Table of product of resistivity and mean free path, Drude plasma energy and Fermi velocity, calculated with r2SCAN in the unnamed code, covering 14 crystals that contain gallium. The column of mean atomic mass was worked out from the formulae, not calculated.

| crystal | structure | resistivity × mean free path (×10⁻¹⁶ Ω m²) | mean atomic mass (u) | Drude plasma energy (eV) | mean Fermi velocity (×10⁵ m/s) |
|---|---|---|---|---|---|
| GaCu | P3m1 | 7.8 | 67 | 8.84 | 9.251 |
| GaCuAg | P3m1 | 7.9 | 80 | 8.64 | 10.270 |
| ScGa3 | Cu3Au type | 9.0 | 64 | 7.14 | 7.111 |
| Ga2SbP | R-3m | 9.4 | 73 | 7.62 | 9.391 |
| TiGa | P4/mmm | 9.9 | 59 | 5.04 | 4.721 |
| TiGa3 | P4/mmm | 10.0 | 64 | 5.42 | 4.918 |
| GaAlSb2 | C222 | 11.6 | 85 | 7.39 | 10.847 |
| Ti2GaMo | P4/mmm | 12.3 | 65 | 4.25 | 3.864 |
| Nb2GaC | R3m | 13.0 | 67 | 4.71 | 4.983 |
| Ti2GaN | R3m | 14.8 | 45 | 3.76 | 3.683 |
| ZrGa3 | I4/mmm | 15.4 | 75 | 5.27 | 8.023 |
| CaGa | Cmcm | 17.4 | 55 | 4.13 | 5.209 |
| AlGaIr2 | P4/mmm | 20.3 | 120 | 4.61 | 3.608 |
| SrGa2 | P6/mmm | 21.2 | 76 | 3.89 | 5.744 |

Range of Fermi velocity: from 3.608 ×10⁵ m/s for AlGaIr2 up to 10.847 ×10⁵ m/s for GaAlSb2. In crystals whose Fermi velocity is higher, the Drude plasma energy is mostly higher. The trend fails for SrGa2 and TiGa. Although the Fermi velocity of SrGa2 is higher (5.744 ×10⁵ m/s, against 4.721 ×10⁵ m/s), its Drude plasma energy is lower, at 3.89 eV against 5.04 eV.